### Calculated work function, mean nearest-neighbour distance and net spin moment per atom for films with (001) faces

The work function, mean nearest-neighbour distance and net spin moment per atom given below for 11 films with (001) faces come from calculations with PBEsol in GPAW.

| crystal | crystal structure | film | work function (eV) | mean nearest-neighbour distance (Å) | net moment per atom (μB) |
|---|---|---|---|---|---|
| NaMoF6(001) | Fm-3m | 8.3 Å | 5.54 | 1.929 | 0.12 |
| MnTe2(001) | Pa-3 | 12.6 Å | 4.50 | 2.567 | 0.69 |
| MnAu2(001) | I4/mmm | 8.7 Å | 4.92 | 2.747 | 1.46 |
| MnSe(001) | rock salt | 5.2 Å | 4.49 | 2.602 | 2.32 |
| Co(001) | – | 9 Å, Co at the surface | 4.81 | 2.426 | 1.72 |
| Ga3Fe(001) | P4_2/mnm | 16.2 Å | 4.55 | 2.374 | 0.11 |
| MnGe(001) | P2_13 | 9.4 Å | 4.42 | 2.412 | 0.98 |
| VO2(001) | rutile | 7.0 Å | 4.72 | 1.825 | 0.20 |
| MnAlGe(001) | P4/nmm | 17.5 Å | 4.65 | 2.543 | 0.67 |
| AlCo(001) | P2_13 | 6.8 Å | 4.62 | 2.363 | 0.31 |
| CrB(001) | Cmcm | 5.8 Å | 4.86 | 1.930 | 0.29 |

Across the table, the net spin moment per atom ranges from 0.11 μB for Ga3Fe(001) to 2.32 μB for MnSe(001). On the whole, crystals with a larger mean nearest-neighbour distance also tend to have a larger net spin moment per atom, although the trend is not without exceptions. A counterexample is MnTe2(001), whose mean nearest-neighbour distance (2.567 Å) is larger than that of Co(001) (2.426 Å) but whose net spin moment per atom (0.69 μB) is smaller than the value for Co(001) (1.72 μB). Ga3Fe(001) likewise breaks the pattern when set beside VO2(001). With 2.374 Å, its mean nearest-neighbour distance is larger than the 1.825 Å of VO2(001), but its net spin moment per atom (0.11 μB) is smaller than that of VO2(001) (0.20 μB).